### Crystals that contain chromium: Young's modulus and density

For 11 crystals that contain chromium, the table gives the Young's modulus and density obtained from PET-OMat-S calculations in UPET 0.3.1.

| crystal | Young's modulus (GPa) | density (g/cm³) |
|---|---|---|
| Cr2WB3 (Amm2) | 447.93 | 9.68 |
| MnCrNi2As2 (Pm) | 68.86 | 7.72 |
| Cr2CdS4 (spinel) | 65.56 | 4.17 |
| Nb3Cr3Ga2 (Pmm2) | 188.24 | 7.90 |
| MnCr2Fe (P4/mmm) | 195.82 | 7.91 |
| TiCrC2 (P4/mmm) | 366.90 | 5.48 |
| Li2CrCoP2 (P-4m2) | 95.86 | 3.73 |
| Cr2WN3 (P-6m2) | 379.39 | 10.12 |
| Ta3VCrC5 (R3m) | 421.81 | 11.36 |
| HfCr2N3 (I4/mmm) | 254.06 | 8.94 |
| Cr2AlN (P6_3/mmc) | 167.76 | 5.45 |

Among these crystals, Ta3VCrC5 has the highest density, at 11.36 g/cm³, while Li2CrCoP2 has the lowest, at 3.73 g/cm³. Taken over the whole table, a higher Young's modulus is mostly found together with a higher density.

With a density of 7.72 g/cm³, MnCrNi2As2 exceeds Cr2AlN (5.45 g/cm³) in this respect, yet the Young's modulus of MnCrNi2As2, 68.86 GPa, is lower than that of Cr2AlN, 167.76 GPa. Consider TiCrC2 and Cr2AlN: the densities are nearly equal, 5.48 g/cm³ and 5.45 g/cm³, but the Young's moduli are 366.90 GPa and 167.76 GPa.